## Calculated surface energy, ionisation energy, mean nearest-neighbour distance and minimum direct gap of films with (010) faces

For 8 films with (010) faces, the surface energy, ionisation energy, mean nearest-neighbour distance and minimum direct gap were calculated with PBEsol using the unnamed plane-wave code, and the results are collected in the following table.

| crystal | crystal structure | film | surface energy (J/m²) | ionisation energy (eV) | mean nearest-neighbour distance (Å) | minimum direct gap (eV) |
|---|---|---|---|---|---|---|
| Pb3Se2S(010) | Immm | 9.1 Å | 0.3 | 4.448 | 2.9252 | 0.73 |
| Pb5Te2Se2S(010) | R3m | 4.4 Å | 0.3 | 4.790 | 2.8196 | 1.45 |
| Ga4CdBi4S(010) | R3m | 8.9 Å | 0.3 | 4.352 | 2.6188 | 0.55 |
| In5Sb2AsP2(010) | Cm | 8.7 Å | 0.5 | 4.889 | 2.5974 | 0.96 |
| Na2Ag3Cl5(010) | C2/m | 7.9 Å | 0.3 | 5.310 | 2.5682 | 1.96 |
| SrSnS3(010) | Pnma | 3.9 Å | 0.3 | 6.527 | 2.4872 | 2.57 |
| CsCN(010) | Amm2 | 8.6 Å | 0.1 | 5.668 | 1.8496 | 4.76 |
| KClO3(010) | P2_1/m | 14.0 Å | 0.2 | 6.681 | 1.7447 | 5.09 |

The minimum direct gap ranges from 0.55 eV for Ga4CdBi4S(010) to 5.09 eV for KClO3(010). The ionisation energy and the minimum direct gap broadly rise together. Where the ionisation energy is higher, the minimum direct gap is usually larger too. The trend does not hold for every pair. For In5Sb2AsP2(010) the ionisation energy is 4.889 eV, higher than the 4.790 eV of Pb5Te2Se2S(010), but the minimum direct gap of In5Sb2AsP2(010) is 0.96 eV, which is smaller than the 1.45 eV found for Pb5Te2Se2S(010). Separating the table into the 4 crystals that contain sulfur and the rest gives mean values of the minimum direct gap of 1.32 eV and 3.19 eV respectively.